Maximum zone-centre phonon frequency without LO shift, density, volume per atom and minimum optical phonon frequency across crystals that contain phosphorus

We collect here the maximum zone-centre phonon frequency without LO shift, density, volume per atom and minimum optical phonon frequency of 14 crystals that contain phosphorus. PBEsol calculations in VASP 6.6.1 provide every value.

```
crystal	structure	max. phonon at Γ, no LO shift (cm⁻¹)	density (g/cm³)	volume per atom (Å³)	min. optical phonon at Γ (cm⁻¹)
AlP	NiAs type	431.4	3.03	15.892	188.31
Al3Ga2P4N	Cm	611.8	3.32	17.902	91.12
GaB4P5	Cm	763.8	3.43	12.976	107.54
AlB3As2P2	Cm	726.2	3.86	14.574	54.88
Al2In2SbP3	Pm	373.0	4.16	24.858	18.82
Al2Ga2As3P	Pm	411.7	4.21	22.150	76.43
Ga3SbP4	I-42m	356.4	4.25	22.204	42.53
Ga8As7P	P3m1	358.5	5.18	22.323	32.06
CoP2	Pa-3	415.3	5.20	12.869	-67.28
In8As5P3	Amm2	314.8	5.30	27.154	45.57
GaIn5BiP5	Pmm2	320.0	5.31	26.237	18.80
In5As4P	R3m	307.9	5.43	27.671	30.99
ZnCuP	half-Heusler	222.5	6.06	14.597	122.37
NaHgP	P4/nmm	264.4	6.39	22.045	-46.16
```

The maximum zone-centre phonon frequency without LO shift ranges from 222.5 cm⁻¹ for ZnCuP to 763.8 cm⁻¹ for GaB4P5. The maximum zone-centre phonon frequency without LO shift and the density mostly move in opposite directions in this table. One exception involves GaB4P5 and AlP. Although GaB4P5 has the higher maximum zone-centre phonon frequency without LO shift, with 763.8 cm⁻¹ against 431.4 cm⁻¹, its density of 3.43 g/cm³ is higher than that of AlP, 3.03 g/cm³. Negative values in this table denote imaginary phonon frequencies. Where one appears, the structure is not stable in this form.